## Minimum direct gaps: calculated values for crystals that contain germanium

The 17 crystals that contain germanium in this table are compared by minimum direct gaps. The calculations used HSE06@PBE and were run in GPAW. The structures were not relaxed with the method used here but were obtained earlier with PBEsol. Unlike the calculated properties, the mean atomic mass requires nothing beyond the formula.

| crystal | structure | minimum direct gap (eV) | mean atomic mass (u) |
|---|---|---|---|
| Si5GeC6 | P3m1 | 4.12 | 23.8 |
| SiGeO4 | P6_3 | 6.37 | 27.5 |
| Si4GeSnN8 | Pm | 4.27 | 29.7 |
| Si2GeSnO8 | Pm | 4.20 | 31.3 |
| Ge2OF5 | C2/m | 5.42 | 32.0 |
| BaGeP2O8 | C2/m | 6.48 | 33.3 |
| GeO2 | C2 | 5.46 | 34.9 |
| Ge3SnO8 | Immm | 3.00 | 38.7 |
| Ge3Sn3N8 | P-6 | 2.01 | 49.0 |
| SiGe | P6_3mc | 1.38 | 50.4 |
| YTaGe2O6 | P4/mmm | 2.46 | 51.1 |
| SiGePbN4 | I2_12_12_1 | 1.77 | 52.0 |
| Rb4GeS4 | P-43m | 3.36 | 60.3 |
| Hf2GeN4 | R3m | 1.67 | 69.4 |
| Cs2Ge2Br3Cl3 | Cm | 1.29 | 75.7 |
| K2Ge2I3Br3 | Cm | 0.92 | 84.4 |
| Sr2GeTe3 | P-3m1 | 1.46 | 105.1 |

There is a general tendency for the mean atomic mass to be lower where the minimum direct gap is larger. The tendency does not hold for BaGeP2O8 and Si5GeC6. The minimum direct gap of BaGeP2O8, 6.48 eV, is larger than that of Si5GeC6, 4.12 eV, but its mean atomic mass, 33.3 u, is higher than the 23.8 u of Si5GeC6.